Crystals of space group I4/m that contain oxygen: density of states near the Fermi level and lattice parameter a

Below are the density of states near the Fermi level and lattice parameter a of 11 crystals of space group I4/m that contain oxygen. Each value was computed with PBEsol in VASP 6.6.1.

| crystal | DOS within 0.2 eV of the Fermi level (states/eV per atom) | a (Å) |
|---|---|---|
| Li4ReO4 | 0.18 | 7.832 |
| Sr2ZrNbO6 | 0.23 | 5.698 |
| Sr2ZrRuO6 | 0.26 | 5.634 |
| TiTaPb2O6 | 0.29 | 5.621 |
| Ca2NbSnO6 | 0.31 | 5.609 |
| NbRuPb2O6 | 0.34 | 5.608 |
| Sr2NbRuO6 | 0.33 | 5.578 |
| TiRuPb2O6 | 0.32 | 5.535 |
| Sr2TiIrO6 | 0.43 | 5.522 |
| Sr2RuGeO6 | 0.42 | 5.430 |
| Sr2CuWO6 | 0.30 | 5.355 |

Crystals with a larger lattice parameter a tend to have a lower density of states near the Fermi level. The tendency does not hold for NbRuPb2O6 and Sr2CuWO6. The lattice parameter a of NbRuPb2O6, 5.608 Å, is larger than that of Sr2CuWO6, 5.355 Å, but its density of states near the Fermi level, 0.34 states/eV per atom, is higher than the 0.30 states/eV per atom of Sr2CuWO6. Sr2TiIrO6 has the highest density of states near the Fermi level in the table (0.43 states/eV per atom). The lowest density of states near the Fermi level is found for Li4ReO4 (0.18 states/eV per atom). Although the lattice parameter a of Sr2ZrNbO6 (5.698 Å) is close to that of NbRuPb2O6 (5.608 Å), the density of states near the Fermi level of Sr2ZrNbO6 is 0.23 states/eV per atom, clearly different from the 0.34 states/eV per atom of NbRuPb2O6.

Such calculations leave open whether all these crystals can be made. Several of them exist only on paper.